On the minimum direct gap, electron affinity and ionisation energy of films that contain hafnium

The table lists the minimum direct gap, electron affinity and ionisation energy of 9 films that contain hafnium, calculated with HSE06@PBE in GPAW. The structures entering these calculations are those obtained earlier by relaxation with PBE.

| crystal | crystal structure | film | minimum direct gap (eV) | electron affinity (eV) | ionisation energy (eV) |
|---|---|---|---|---|---|
| HfSnO4(100) | P-42_1m | 4.8 Å | 3.9 | 5.15 | 9.0 |
| HfSiO4(110) | F-43m | 8.7 Å | 2.5 | 4.71 | 7.2 |
| HfGeO4(100) | I-4m2 | 7.7 Å | 4.6 | 3.72 | 8.0 |
| HfPbS3(010) | Pnma | 3.8 Å | 3.5 | 3.63 | 7.0 |
| Hf5Se2O8(001) | – | 13 Å, Se at the surface | 3.4 | 3.44 | 6.8 |
| HfCdO3(001) | C2/m | 21.2 Å | 4.0 | 3.34 | 7.3 |
| HfO2(001) | rutile | 6.4 Å | 5.8 | 1.95 | 7.7 |
| ZrHfO4(100) | Pmmn | 7.2 Å | 5.5 | 1.70 | 7.2 |
| CaHfO2F2(11-20) | R3m | 3.7 Å | 5.8 | 1.37 | 7.1 |

The largest electron affinity in the table belongs to HfSnO4(100), the smallest electron affinity to CaHfO2F2(11-20). On the whole, a larger minimum direct gap goes with a smaller electron affinity. HfSnO4(100) and Hf5Se2O8(001) go against this tendency: HfSnO4(100) has the larger minimum direct gap of the two (3.9 eV against 3.4 eV), yet its electron affinity, 5.15 eV, is larger than that of Hf5Se2O8(001), 3.44 eV.